# Results for maximum zone-centre phonon frequency without LO shift and elastic constant C11 of crystals of space group P3m1

Calculated values of the maximum zone-centre phonon frequency without LO shift and elastic constant C11 are given below for 20 crystals of space group P3m1. They were obtained with PET-MAD-S 1.6, using UPET 0.3.1.

```
crystal	max. phonon at Γ, no LO shift (cm⁻¹)	C11 (GPa)
ScAl5N6	844.32	340
ScAl4InN6	840.57	308
Al2Ga3InN6	793.20	325
B8Sb3As2P3	775.93	289
YAlN2	742.28	198
TiMoCN	686.11	491
TaWC	643.35	474
AlGaBAs3	620.83	149
Al4SbAs2P	428.09	116
Zn4TeS3	330.58	108
Mg2PI	317.81	97
MgZnPbS3	313.96	100
Mg2Zn3HgTe6	290.86	67
Cd2HgSeS2	285.92	76
MgPb2SeS2	280.27	89
Ga3SbAs2	259.88	111
CdHg2Te2S	236.15	62
ZnCdHgSe3	213.81	76
CuAg2Sn	191.81	101
MgHg2AsP	173.00	71
```

The values of the maximum zone-centre phonon frequency without LO shift extend from 173.00 cm⁻¹, obtained for MgHg2AsP, up to 844.32 cm⁻¹, obtained for ScAl5N6. A tendency is seen for the maximum zone-centre phonon frequency without LO shift to increase with the elastic constant C11: crystals with a higher elastic constant C11 mostly show a higher maximum zone-centre phonon frequency without LO shift. An exception is provided by CuAg2Sn and Mg2Zn3HgTe6. The elastic constant C11 is higher for CuAg2Sn, at 101 GPa compared with 67 GPa, yet the maximum zone-centre phonon frequency without LO shift of CuAg2Sn is lower, at 191.81 cm⁻¹ compared with 290.86 cm⁻¹. Averaged over the 5 crystals that contain nitrogen, the maximum zone-centre phonon frequency without LO shift amounts to 781.30 cm⁻¹. For the rest of the table the corresponding mean is 357.48 cm⁻¹.